# Results for point defects in crystals that contain silicon: change in volume per atom, distance to the site's neighbours and density of states near the Fermi level

The change in volume per atom, distance to the site's neighbours and density of states near the Fermi level of 18 point defects in crystals that contain silicon were computed at the PBEsol level with GPAW. The table below gives the results.

```
crystal      crystal structure                                             defect  change in volume (%)  mean distance to neighbours (Å)  DOS within 0.4 eV of the Fermi level (states/eV per atom)
HfTi3Si4                    Pm                                             25% Al                  3.27                            2.652                                                      0.497
WSiC2                     P3m1                                            16.7% B                 -2.84                            1.779                                                      0.336
SiGe7                       R3                         Sb-doped, cell of 32 atoms                  1.67                            2.657                                                      0.246
Si14GeC                   P3m1                         Sn-doped, cell of 64 atoms                  0.75                            2.490                                                      0.079
Si3Ge2C                   Imm2  6.67% Ga, +1.6% biaxial strain in the (001) plane                  1.05                            2.275                                                      0.095
Ta2NbSi6                  C222                                           4.17% Al                  0.49                            2.852                                                      0.308
Ni2Ir3RuSi3               P3m1                         Ag-doped, cell of 36 atoms                  0.92                            2.667                                                      0.687
TiSi                      Pnma                                           12.5% Ge                  0.93                            2.596                                                      0.403
NiSi                      Pmmn   25% Zn, +0.75% biaxial strain in the (001) plane                  2.49                            2.535                                                      0.373
Pt2MoSi3                Pmc2_1                                           12.5% Pd                 -0.17                            2.454                                                      0.222
Si5C                     P-6m2                         Al-doped, cell of 36 atoms                  0.30                            2.362                                                      0.171
Ba3Al2Si2                 Immm                                             10% Ge                  0.17                            2.573                                                      0.529
Sr5Si2Se                P4/mmm                                              5% La                 -1.01                            3.149                                                      0.658
Si3GeC2                  I-4m2                                              25% N                  7.16                            1.871                                                      0.189
Si7Sn9                    Cmm2                                            14.3% B                 -4.97                            2.299                                                      0.155
CaAl2Si2                 P-3m1                         As-doped, cell of 30 atoms                  0.08                            2.586                                                      0.143
Si2Ge3C                   P3m1                                           16.7% Al                 -0.40                            2.433                                                      0.162
LaCeFe2Si2                P4mm                         Sr-doped, cell of 24 atoms                  0.80                            3.188                                                      1.375
```

Across the entries, the change in volume per atom and the distance to the site's neighbours varied without a clear pattern between them.